The following table gives calculated values of the ionisation energy and minimum direct gap for 7 films with (11-20) faces that contain carbon. All calculations were carried out with LDA in CP2K. The crystal structures had been relaxed beforehand with r2SCAN.

| crystal | crystal structure | film | ionisation energy (eV) | minimum direct gap (eV) |
|---|---|---|---|---|
| TiSi3C4(11-20) | P3m1 | 6.3 Å | 5.0 | 1.03 |
| Si4C(11-20) | R3m | 3.5 Å | 5.2 | 0.83 |
| Si3Ge4C(11-20) | R3m | 3.7 Å | 5.0 | 0.83 |
| GeC5(11-20) | P3m1 | 8.3 Å | 4.8 | 0.78 |
| Si3C(11-20) | P3m1 | 6.7 Å | 4.8 | 0.55 |
| GeSn5C4(11-20) | R3m | 7.5 Å | 4.7 | 0.54 |
| ScGa3C3(11-20) | P-6m2 | 8.6 Å | 4.1 | 0.31 |

The ionisation energy ranged from 4.1 eV for ScGa3C3(11-20) to 5.2 eV for Si4C(11-20). In most cases, a crystal with a higher ionisation energy than another also had a larger minimum direct gap. This did not hold for Si4C(11-20) and TiSi3C4(11-20). The ionisation energy of Si4C(11-20) was higher (5.2 eV against 5.0 eV), while its minimum direct gap was smaller (0.83 eV against 1.03 eV). The 4 crystals that contain silicon had a mean ionisation energy of 5.0 eV, the others one of 4.5 eV.